The Fermi velocity and density of states near the Fermi level in this table belong to 8 crystals that contain antimony and result from calculations with PBEsol in FLEUR MaX-R8.1. You start from structures that were already relaxed with PBE. The formula alone fixes the mean atomic mass, so this column does not come from the calculations.

```
crystal,structure,mean atomic mass (u),mean Fermi velocity (×10⁵ m/s),DOS within 0.2 eV of the Fermi level (states/eV per atom)
InSb,rock salt,118.3,9.837,0.66
GaSb,rock salt,95.7,11.424,0.59
AlSb,rock salt,74.4,8.829,0.59
Pd2BiSb,P-6m2,135.9,7.812,0.49
CdPdPtSb,P3m1,133.9,7.964,0.45
NiCuSb2,P-3m1,91.4,7.027,0.40
CaZrSb2,R-3m,93.7,5.863,0.25
AlInSbN,P3m1,69.4,4.423,0.23
```

The density of states near the Fermi level ranges from 0.23 states/eV per atom for AlInSbN up to 0.66 states/eV per atom for InSb. You can see a tendency for the Fermi velocity to be higher where the density of states near the Fermi level is higher. The tendency breaks for InSb and GaSb. With 0.66 states/eV per atom against 0.59 states/eV per atom, the density of states near the Fermi level of InSb is higher, yet its Fermi velocity (9.837 ×10⁵ m/s) is lower than that of GaSb (11.424 ×10⁵ m/s).